Using VASP 6.6.1 at the r2SCAN+D3(BJ) level, we calculated the volume per atom, density and minimum direct gap of 16 crystals that contain boron. The table summarizes the results. The mean atomic mass is not a calculated result but follows from the chemical formula. Calculations of this kind do not establish whether all of these crystals can be synthesised, and some exist only on paper.

```
crystal      structure  volume per atom (Å³)  mean atomic mass (u)  density (g/cm³)  minimum direct gap (eV)
AlBAs2            Pmm2                22.098                  46.9            3.525                    0.780
BTe               R-3m                20.660                  69.2            5.562                    2.698
BSb        zinc blende                17.922                  66.3            6.141                    2.940
AlBP2             P3m1                15.751                  24.9            2.629                    1.633
InB3As2N2         Imm2                15.735                  40.6            4.288                    1.244
AlBPN            P-6m2                15.525                  20.7            2.213                    1.001
BAs               R-3m                13.697                  42.9            5.197                    2.375
BAs        zinc blende                13.538                  42.9            5.258                    3.453
Al4B4AsN7         Pmm2                12.466                  20.3            2.699                    1.589
Al4B4PN7          Pmm2                12.156                  17.5            2.392                    1.963
ScBN2               R3                11.651                  20.9            2.985                    0.980
BP         zinc blende                11.493                  20.9            3.019                    3.665
B3PN2             Amm2                11.198                  15.2            2.259                    1.179
AlB2N3           P-3m1                11.048                  15.1            2.270                    1.115
B6AsN5           P-6m2                10.646                  17.5            2.727                    0.464
BN         zinc blende                 5.856                  12.4            3.519                    9.567
```

The largest volume per atom belongs to AlBAs2 (22.098 Å³), the smallest to BN (5.856 Å³). In most cases, the mean atomic mass is higher where the volume per atom is larger. AlBP2 departs from this trend: its volume per atom of 15.751 Å³ exceeds the 13.697 Å³ of BAs (R-3m), yet its mean atomic mass of 24.9 u is lower than the 42.9 u of BAs (R-3m).